**Crystals of four elements and their calculated band gap on the k-point mesh and net spin moment per atom outside the frozen 4f shells**

For 12 crystals of four elements, the table reports band gap on the k-point mesh and net spin moment per atom outside the frozen 4f shells as obtained from calculations with PBE+U. These calculations were carried out in VASP. Gaps under 0.1 eV are given as zero.

```
crystal	structure	gap on the k-point mesh (eV)	net moment per atom, without frozen 4f (μB)
Tb2AlFeO6	P2_1/c	2.83	0.00
NaTm4CrO8	Cmmm	2.38	0.00
Sm2VSbO7	Imma	1.53	0.00
TbVSeO6	P-31c	1.33	0.00
Tm2Mn3Sb3O14	C2/m	1.24	0.18
LiSmCrO4	C2	1.01	0.29
GdTbMg8Au2	Cmmm	0.00	0.00
Nd2EuMn11B4	P6/mmm	0.00	0.34
SmGdFe4Co13	R3m	0.00	1.13
Eu2DyFe6Sn5	Immm	0.00	0.11
GdTbNi2B8	I4/mmm	0.00	0.60
EuHoNi8B2	P6/mmm	0.00	0.58
```

The 3 crystals that contain gadolinium have a mean net spin moment per atom outside the frozen 4f shells of 0.58 μB. The remaining crystals average 0.17 μB. Where the net spin moment per atom outside the frozen 4f shells is larger, the band gap on the k-point mesh is usually smaller. One exception concerns Tm2Mn3Sb3O14 and GdTbMg8Au2. Of the two, Tm2Mn3Sb3O14 has the larger net spin moment per atom outside the frozen 4f shells, at 0.18 μB compared with 0.00 μB. Its band gap on the k-point mesh of 1.24 eV is nevertheless larger than the 0.00 eV found for GdTbMg8Au2.